Let's look at 19 crystals that contain oxygen. We use VASP 6.6.1 with PBEsol to calculate their density, elastic constant C13 and elastic constant C44, and the table sums them up.

```
crystal	structure	density (g/cm³)	C13 (GPa)	C44 (GPa)
SeO3	R-3c	5.411	89.2	190.3
NaLaSi2O6	P4/mmm	5.478	174.7	183.2
Hf2SiGeO8	I-4	8.185	150.3	83.7
WO3	P6/mmm	6.382	32.3	59.6
ZnCdO2	P4/mmm	7.505	126.9	56.9
CaZnO2	I4_1/amd	4.860	106.3	56.2
La2MoO6	P-31m	6.015	116.8	55.7
Mg5HgO6	P-6m2	4.672	77.6	54.7
AlFeBi2O6	R3	8.451	59.0	49.3
SrCaNb2O6	P4/mmm	5.315	91.2	46.8
CaNbNO2	P4mm	4.445	87.1	41.1
Ag2O	CdI2 type	9.380	125.8	40.6
GaNO4	I-4	3.693	48.5	35.8
ScAlO3	P3m1	3.601	46.5	33.9
LiAlC2O6	R-3	2.943	21.2	24.2
ZnSnO2	I4mm	5.630	53.6	23.7
BaCa3Sb2O	I4mm	4.448	24.8	20.8
CsNO3	R3m	3.165	10.9	5.1
SO2	P4_32_12	1.781	2.1	3.0
```

The elastic constant C13 runs from 2.1 GPa for SO2 up to 174.7 GPa for NaLaSi2O6. If we compare any two crystals, the one with the higher elastic constant C13 most often has the higher elastic constant C44 as well. Compare Ag2O with WO3. With 125.8 GPa against 32.3 GPa, Ag2O has the higher elastic constant C13, yet its elastic constant C44 of 40.6 GPa comes out lower than the 59.6 GPa we find for WO3.